Calculated ionisation energy, electron affinity and minimum direct gap of films with (111) faces that contain tin

Table entries give the ionisation energy, electron affinity and minimum direct gap for 6 films with (111) faces that contain tin. These values come from PBEsol calculations carried out in VASP.

```
crystal        crystal structure             film  ionisation energy (eV)  electron affinity (eV)  minimum direct gap (eV)
Cs2SnI6(111)               Fm-3m           13.3 Å                    5.62                     5.4                      0.3
Sn(111)                  diamond  7.6 Å, H-capped                    4.67                     4.4                      0.3
Mg2Sn(111)          antifluorite            7.8 Å                    3.55                     3.1                      1.1
Cs2SnBr6(111)              Fm-3m            6.2 Å                    6.30                     4.5                      1.8
Cs2SnCl6(111)              Fm-3m           11.9 Å                    6.84                     4.0                      2.8
SnF2(111)               fluorite           10.0 Å                    5.69                     2.7                      3.1
```

In general, the minimum direct gap falls as the electron affinity rises, though not in every case. The tendency does not hold for Cs2SnBr6(111) and Sn(111): Cs2SnBr6(111) has the larger electron affinity, 4.5 eV against 4.4 eV, but a larger minimum direct gap, 1.8 eV against 0.3 eV.